VASP calculations with PBE supplied the maximum atomic spin moment, formation energy and volume per atom of the 8 crystals of space group Fdd2 tabulated below. Mean atomic masses in the table come directly from the formulas, not from the calculations.

| crystal | max. spin moment of an atom (μB) | formation energy (eV/atom) | mean atomic mass (u) | volume per atom (Å³) |
|---|---|---|---|---|
| NiPtC | 0.00 | 0.44 | 88.6 | 11.42 |
| FeCuC | 0.00 | 0.22 | 43.8 | 9.43 |
| NiCuB | 0.00 | −0.03 | 44.3 | 10.04 |
| CoPdB | 0.00 | −0.18 | 58.7 | 10.81 |
| Sr2AlNi2 | 0.00 | −0.18 | 63.9 | 22.74 |
| Y3Fe3Bi4 | 2.20 | −0.20 | 127.0 | 24.13 |
| LiFePO4 | 3.58 | −1.91 | 22.5 | 10.63 |
| LiMnPO4 | 4.50 | −2.09 | 22.4 | 11.00 |

Y3Fe3Bi4 shows the largest volume per atom in the table (24.13 Å³), while FeCuC shows the smallest (9.43 Å³). In most cases, a crystal whose mean atomic mass is higher also has a larger volume per atom. NiCuB runs against this tendency: its mean atomic mass of 44.3 u is higher than that of LiMnPO4 (22.4 u), yet its volume per atom, 10.04 Å³, is smaller than the 11.00 Å³ of LiMnPO4.